Table of density of states near the Fermi level, density and mean nearest-neighbour distance for crystals that contain indium

I ran r2SCAN calculations in VASP for 17 crystals that contain indium and collected their density of states near the Fermi level, density and mean nearest-neighbour distance in the table below. Unlike the calculated columns, the mean atomic mass needs nothing beyond the formula.

```json
[
  {"crystal": "InGe (CsCl type)", "DOS within 0.2 eV of the Fermi level (states/eV per atom)": 0.48, "density (g/cm³)": 6.971, "mean nearest-neighbour distance (Å)": 3.07, "mean atomic mass (u)": 93.7},
  {"crystal": "YInAu2 (Heusler)", "DOS within 0.2 eV of the Fermi level (states/eV per atom)": 0.40, "density (g/cm³)": 11.808, "mean nearest-neighbour distance (Å)": 3.01, "mean atomic mass (u)": 149.4},
  {"crystal": "In2TeSe (R-3m)", "DOS within 0.2 eV of the Fermi level (states/eV per atom)": 0.48, "density (g/cm³)": 6.538, "mean nearest-neighbour distance (Å)": 3.00, "mean atomic mass (u)": 109.1},
  {"crystal": "Ga2In2Te3Se (Pmm2)", "DOS within 0.2 eV of the Fermi level (states/eV per atom)": 0.39, "density (g/cm³)": 6.462, "mean nearest-neighbour distance (Å)": 2.92, "mean atomic mass (u)": 103.9},
  {"crystal": "In2AuSn2Sb (R3m)", "DOS within 0.2 eV of the Fermi level (states/eV per atom)": 0.39, "density (g/cm³)": 7.846, "mean nearest-neighbour distance (Å)": 2.90, "mean atomic mass (u)": 131.0},
  {"crystal": "Al2In (Cmcm)", "DOS within 0.2 eV of the Fermi level (states/eV per atom)": 0.39, "density (g/cm³)": 4.649, "mean nearest-neighbour distance (Å)": 2.85, "mean atomic mass (u)": 56.3},
  {"crystal": "InAu2 (P6_3/mmc)", "DOS within 0.2 eV of the Fermi level (states/eV per atom)": 0.25, "density (g/cm³)": 14.752, "mean nearest-neighbour distance (Å)": 2.80, "mean atomic mass (u)": 169.6},
  {"crystal": "In3CuAg2Sn2 (Pm)", "DOS within 0.2 eV of the Fermi level (states/eV per atom)": 0.40, "density (g/cm³)": 8.028, "mean nearest-neighbour distance (Å)": 2.79, "mean atomic mass (u)": 107.6},
  {"crystal": "InSi (I-4m2)", "DOS within 0.2 eV of the Fermi level (states/eV per atom)": 0.45, "density (g/cm³)": 5.592, "mean nearest-neighbour distance (Å)": 2.77, "mean atomic mass (u)": 71.5},
  {"crystal": "InP (I4/mcm)", "DOS within 0.2 eV of the Fermi level (states/eV per atom)": 0.53, "density (g/cm³)": 5.769, "mean nearest-neighbour distance (Å)": 2.72, "mean atomic mass (u)": 72.9},
  {"crystal": "GaIn (Aem2)", "DOS within 0.2 eV of the Fermi level (states/eV per atom)": 0.21, "density (g/cm³)": 6.377, "mean nearest-neighbour distance (Å)": 2.68, "mean atomic mass (u)": 92.3},
  {"crystal": "TaInS2 (P6_3/mmc)", "DOS within 0.2 eV of the Fermi level (states/eV per atom)": 0.36, "density (g/cm³)": 7.100, "mean nearest-neighbour distance (Å)": 2.57, "mean atomic mass (u)": 90.0},
  {"crystal": "Na3Zr3In2C2 (P-4m2)", "DOS within 0.2 eV of the Fermi level (states/eV per atom)": 0.52, "density (g/cm³)": 4.975, "mean nearest-neighbour distance (Å)": 2.47, "mean atomic mass (u)": 59.6},
  {"crystal": "MgHfInC (P-6m2)", "DOS within 0.2 eV of the Fermi level (states/eV per atom)": 0.27, "density (g/cm³)": 7.648, "mean nearest-neighbour distance (Å)": 2.47, "mean atomic mass (u)": 82.4},
  {"crystal": "InBAs2 (R3m)", "DOS within 0.2 eV of the Fermi level (states/eV per atom)": 0.05, "density (g/cm³)": 5.498, "mean nearest-neighbour distance (Å)": 2.23, "mean atomic mass (u)": 68.9},
  {"crystal": "InHgO2 (P6_3/mmc)", "DOS within 0.2 eV of the Fermi level (states/eV per atom)": 0.35, "density (g/cm³)": 9.012, "mean nearest-neighbour distance (Å)": 2.22, "mean atomic mass (u)": 86.9},
  {"crystal": "AlInO2 (R-3m)", "DOS within 0.2 eV of the Fermi level (states/eV per atom)": 0.10, "density (g/cm³)": 6.251, "mean nearest-neighbour distance (Å)": 2.14, "mean atomic mass (u)": 43.4}
]
```

InGe has the largest mean nearest-neighbour distance in the table, at 3.07 Å, and AlInO2 the smallest mean nearest-neighbour distance, at 2.14 Å. In general, a larger mean nearest-neighbour distance goes with a higher mean atomic mass in this set, with some exceptions. One exception is InGe: its mean nearest-neighbour distance is larger than that of InAu2 (3.07 Å against 2.80 Å), yet its mean atomic mass is lower (93.7 u against 169.6 u).